Calculated maximum gap near the Fermi level and defect formation energy of point defects in crystals that contain lithium

Below are the maximum gap near the Fermi level and defect formation energy of 10 point defects in crystals that contain lithium. They come from LDA calculations in SIESTA 5.4.2.

\begin{tabular}{lrrrr}
\hline
crystal & crystal structure & defect & max. gap near the Fermi level (eV) & defect formation energy (eV) \\
\hline
LiZnPS4 & I-4 & Li interstitial, cell of 36 atoms & 2.266 & -0.56 \\
LiH & rock salt & H vacancy, cell of 53 atoms & 1.714 & 0.64 \\
Li3Sb & Fm-3m & H interstitial, cell of 33 atoms & 0.257 & 0.95 \\
LiSrH3 & cubic perovskite & H vacancy, cell of 39 atoms & 0.899 & 1.73 \\
Li3N & P6/mmm & Li vacancy (2-fold site), +1\% biaxial strain in the (0001) plane, cell of 31 atoms & 1.140 & 3.26 \\
LiAlH4 & I4\_1/a & Li vacancy, cell of 59 atoms & 3.207 & 3.55 \\
LiBr & I4/mmm & Br vacancy, +2\% biaxial strain in the (001) plane, cell of 31 atoms & 3.453 & 4.98 \\
Li3ClO & Pm-3m & Cl vacancy, cell of 39 atoms & 2.566 & 5.46 \\
LiAlO2 & R-3m & O vacancy, cell of 27 atoms & 4.243 & 7.61 \\
LiNbO3 & R3c & Li-on-Nb antisite, cell of 40 atoms & 3.193 & 13.27 \\
\hline
\end{tabular}

For defect formation energy, the Li-on-Nb antisite in LiNbO3 stands at the top with 13.27 eV. The Li interstitial in LiZnPS4 stands at the bottom with -0.56 eV. Crystals with a larger maximum gap near the Fermi level tend to have a higher defect formation energy. The Li interstitial in LiZnPS4 and the H vacancy in LiSrH3 go against this trend. The maximum gap near the Fermi level of the Li interstitial in LiZnPS4 is larger (2.266 eV against 0.899 eV). Yet its defect formation energy is lower: -0.56 eV against 1.73 eV. The 3 crystals that contain oxygen have a mean defect formation energy of 8.78 eV. The others have a mean of 2.08 eV.

Defect energies are for neutral defects, with atoms exchanged with the pure elements.